**Calculated surface energy, band gap and ionisation energy of films that contain cadmium**

For 12 films that contain cadmium we give the surface energy, band gap and ionisation energy. All values were computed with r2SCAN using VASP.

| crystal | crystal structure | film | surface energy (J/m²) | band gap (eV) | ionisation energy (eV) |
|---|---|---|---|---|---|
| ZnBeCdSe3(11-20) | P3m1 | 5.9 Å | 0.3 | 2.5 | 6.1 |
| Cd3Se2S(100) | Imm2 | 6.5 Å | 0.4 | 2.0 | 6.0 |
| Zn2CdSeS2(100) | I-4m2 | 5.9 Å | 0.5 | 2.3 | 5.9 |
| ZnCdSeS(010) | Pmc2_1 | 14.1 Å | 0.4 | 1.9 | 5.9 |
| BeCd4Te3Se2(010) | Cm | 8.6 Å | 0.3 | 2.0 | 5.8 |
| CdHg2Te3(11-20) | P3m1 | 4.6 Å | 0.2 | 1.8 | 5.3 |
| HgCdTe2(11-20) | R3m | 9.4 Å | 0.2 | 1.3 | 5.3 |
| CdPbAsP(010) | Cc | 12.9 Å | 0.5 | 0.4 | 5.1 |
| InCd2CuS4(100) | I-42m | 5.6 Å | 0.9 | 1.3 | 5.1 |
| CaCd2P2(11-20) | P-3m1 | 6.5 Å | 0.9 | 0.8 | 4.6 |
| CdP2(010) | Pna2_1 | 5.5 Å | 0.8 | 1.1 | 4.5 |
| KCdSb(100) | P4/nmm | 4.8 Å | 0.4 | 0.9 | 3.0 |

Of all the entries, ZnBeCdSe3(11-20) has the highest ionisation energy, at 6.1 eV. The lowest is that of KCdSb(100), at 3.0 eV. On the whole, the band gap is larger where the ionisation energy is higher. CdPbAsP(010) and CdP2(010) go against this: CdPbAsP(010) has the higher ionisation energy (5.1 eV against 4.5 eV), yet its band gap is smaller (0.4 eV against 1.1 eV). Averaged over the 5 crystals that contain selenium, the ionisation energy is 5.9 eV, against 4.7 eV for the rest.